**Minimum direct gap, effective electron mass and density of crystals of four elements**

The table below holds calculated values of minimum direct gap, effective electron mass and density for 17 crystals of four elements. All of them come from LAK runs in VASP.

```
crystal,structure,minimum direct gap (eV),electron mass (mₑ),density (g/cm³)
AlGaInN3,P3m1,1.423,0.2,5.50
Cd4SiSnO8,P2/m,1.334,0.2,7.01
ScAl2In3N6,P31m,1.941,0.2,5.25
Al2Ga3InN6,P31m,2.794,0.2,5.36
ZrHfSn2O6,Pmm2,2.435,0.3,6.80
Y6ScInN8,R-3m,1.475,0.4,5.82
Ga2TeSeS,Cc,2.496,0.4,4.36
KHf2BiO6,I-42m,2.908,0.5,8.51
Li2GeTeO6,R3,2.869,0.5,5.40
Ca2BiSbO6,C2/m,3.617,0.6,5.93
BaHfAl2O6,P4/mmm,3.055,0.6,7.30
BaHf2SnO6,P4/mmm,3.518,0.7,8.13
Ba2WTeO8,I-4,3.941,0.9,5.73
Ba2TaAlO6,Fm-3m,4.214,1.0,7.39
CdMoSiO6,P312,2.467,1.2,5.33
ZrHf2TiO8,P-42m,3.947,2.2,7.87
ZrHf2SiO8,P-42m,4.384,2.4,7.89
```

The minimum direct gap peaks at 4.384 eV for ZrHf2SiO8 and bottoms out at 1.334 eV for Cd4SiSnO8. The table shows a tendency for the effective electron mass to increase with the minimum direct gap. Ca2BiSbO6 breaks the pattern relative to CdMoSiO6. Its minimum direct gap is larger (3.617 eV against 2.467 eV), and still its effective electron mass is smaller (0.6 mₑ against 1.2 mₑ). The mean minimum direct gap is 1.908 eV for the 4 crystals that contain indium and 3.168 eV for all others. ZrHfSn2O6 and CdMoSiO6 match closely in minimum direct gap, 2.435 eV against 2.467 eV, but not in effective electron mass, 0.3 mₑ against 1.2 mₑ.